## Crystals that contain germanium: calculated degree of spin polarisation near the Fermi level and mean nearest-neighbour distance

Calculated values only: degree of spin polarisation near the Fermi level and mean nearest-neighbour distance of 9 crystals that contain germanium, obtained with the unnamed code at the PBEsol level.

| crystal | structure | degree of spin polarisation (%) | mean nearest-neighbour distance (Å) |
|---|---|---|---|
| Co2Pt2SiGe | P-6m2 | 13.7 | 2.45 |
| MnPtGe | P6_3/mmc | 24.9 | 2.56 |
| CrMoGe2S2 | P2/m | 15.1 | 2.35 |
| Co6SiGe2 | P-6 | 64.7 | 2.35 |
| FeCo3Ni3Ge | P4mm | 36.8 | 2.45 |
| MnInGe | P4/nmm | 10.5 | 2.58 |
| Sc2V2SiGe | P4mm | 0.9 | 2.60 |
| Sr2CrGeO6 | P-3m1 | 100.0 | 2.07 |
| Mn3ZnGe2 | P6/mmm | 6.5 | 2.46 |

In general, the degree of spin polarisation near the Fermi level falls as the mean nearest-neighbour distance rises, with a few departures. Not every pair fits. MnPtGe has 2.56 Å for the mean nearest-neighbour distance and Co2Pt2SiGe has 2.45 Å, but the degree of spin polarisation near the Fermi level of MnPtGe (24.9 %) is higher than that of Co2Pt2SiGe (13.7 %). Likewise for FeCo3Ni3Ge against CrMoGe2S2: the mean nearest-neighbour distance of FeCo3Ni3Ge is larger, 2.45 Å against 2.35 Å, yet its degree of spin polarisation near the Fermi level is higher, 36.8 % against 15.1 %.